## How crystals that contain iron compare in net spin moment per atom outside the frozen 4f shells and volume per atom

The table below lists the net spin moment per atom outside the frozen 4f shells and volume per atom of 8 crystals that contain iron, all calculated with PBE in VASP. Densities from PBE are usually slightly too low, because the calculated volumes are slightly larger than measured.

| crystal | net moment per atom, without frozen 4f (μB) | volume per atom (Å³) |
|---|---|---|
| Pr3Fe6Ge2 (Im-3m) | 1.05 | 17.2 |
| TmFe6Sb6 (Cmcm) | 1.03 | 17.8 |
| DyV2Fe5Co5 (Imm2) | 1.02 | 12.6 |
| ErFeSn (P-62m) | 0.15 | 20.2 |
| Dy4Fe3C5 (C2/m) | 0.00 | 15.0 |
| ErFeC4 (I4/mmm) | 0.00 | 9.1 |
| PrFe3Ge2 (P6/mmm) | 0.00 | 16.0 |
| ErLu2Fe (Pnma) | 0.00 | 23.8 |

Set against each other, the volumes per atom and net spin moments per atom outside the frozen 4f shells of these crystals scatter without a clear pattern.